Crystals that contain scandium: Grüneisen parameter, density, heat capacity at 300 K and linear thermal expansion coefficient at 300 K

Here are calculated Grüneisen parameter, density, heat capacity at 300 K and linear thermal expansion coefficient at 300 K for 10 crystals that contain scandium. The calculations were done with PET-OMAD-S in UPET.

<table>
<tr><th>crystal</th><th>Grüneisen parameter at 300 K</th><th>density (g/cm³)</th><th>isobaric heat capacity at 300 K (J/(K·mol of atoms))</th><th>linear thermal expansion at 300 K (×10⁻⁶/K)</th></tr>
<tr><td>ScVO4 (Cmcm)</td><td>0.598</td><td>3.42</td><td>18.5</td><td>6</td></tr>
<tr><td>ScAlN2 (R3m)</td><td>0.787</td><td>3.37</td><td>17.4</td><td>4</td></tr>
<tr><td>Sc3TlB (Pm-3m)</td><td>1.057</td><td>5.87</td><td>22.6</td><td>9</td></tr>
<tr><td>Sc3TlC (Pm-3m)</td><td>1.179</td><td>6.41</td><td>22.0</td><td>8</td></tr>
<tr><td>Sc3SnC (Pm-3m)</td><td>1.233</td><td>4.91</td><td>21.7</td><td>8</td></tr>
<tr><td>ScHfN2 (P4/mmm)</td><td>1.584</td><td>9.34</td><td>19.1</td><td>7</td></tr>
<tr><td>ScAg (CsCl type)</td><td>1.894</td><td>6.57</td><td>24.6</td><td>15</td></tr>
<tr><td>ScAg4 (I4/m)</td><td>2.002</td><td>9.23</td><td>24.6</td><td>14</td></tr>
<tr><td>ScRh3 (Cu3Au type)</td><td>2.070</td><td>10.14</td><td>24.0</td><td>10</td></tr>
<tr><td>LaScO3 (P-6m2)</td><td>2.381</td><td>4.13</td><td>21.3</td><td>12</td></tr>
</table>

Crystals with a higher density mostly have a higher heat capacity at 300 K as well, though not in every case. ScHfN2 does not fit the trend. Compared with Sc3TlB, its density is higher (9.34 g/cm³ against 5.87 g/cm³), while its heat capacity at 300 K is lower (19.1 J/(K·mol of atoms) against 22.6 J/(K·mol of atoms)). Of all entries, ScRh3 has the highest density, at 10.14 g/cm³, and ScAlN2 has the lowest, at 3.37 g/cm³. I would not tell ScHfN2 and ScAg4 apart by density (9.34 g/cm³ and 9.23 g/cm³), but their heat capacity at 300 K values, 19.1 J/(K·mol of atoms) and 24.6 J/(K·mol of atoms), differ clearly.